Calculated band gaps of crystals that contain selenium

For 11 crystals that contain selenium, the band gaps were calculated with PBE using FLEUR, and the results are collected in the following table. Relaxed structures were taken from a prior step with r2SCAN. Unlike the other columns, the mean atomic mass is not calculated but follows directly from the formula.

| crystal | structure | mean atomic mass (u) | band gap (eV) |
|---|---|---|---|
| Li2Se | antifluorite | 31.0 | 3.0 |
| Na2Se | antifluorite | 41.7 | 2.1 |
| K2Se | antifluorite | 52.4 | 2.1 |
| LiAsSe2 | C2/m | 60.0 | 0.4 |
| LiAsSe2 | Cc | 60.0 | 0.7 |
| Rb2Se | antifluorite | 83.3 | 1.8 |
| Mg3HgTe2Se2 | Pmmm | 85.8 | 0.0 |
| ZnPb2TeSe2 | P-3m1 | 127.6 | 0.0 |
| GeBi2Te2Se2 | I-4m2 | 129.1 | 0.0 |
| Pb2SeS | Pmm2 | 131.4 | 0.4 |
| SnPb5Se6 | C2/m | 135.7 | 0.2 |

Taken on their own, the 3 crystals that contain tellurium give a mean band gap of 0.0 eV, against 1.3 eV for the rest. In most cases, a crystal with a larger band gap has a lower mean atomic mass.

For Pb2SeS and Mg3HgTe2Se2 the tendency does not hold. With 0.4 eV, the band gap of Pb2SeS is larger than the 0.0 eV of Mg3HgTe2Se2, yet its mean atomic mass, 131.4 u, is higher than 85.8 u. Likewise, SnPb5Se6 has a larger band gap than ZnPb2TeSe2 (0.2 eV versus 0.0 eV), while its mean atomic mass is higher, with 135.7 u for SnPb5Se6 against 127.6 u for ZnPb2TeSe2.

It should be kept in mind that such calculations say nothing about whether every one of these crystals can be made. Some exist only on paper.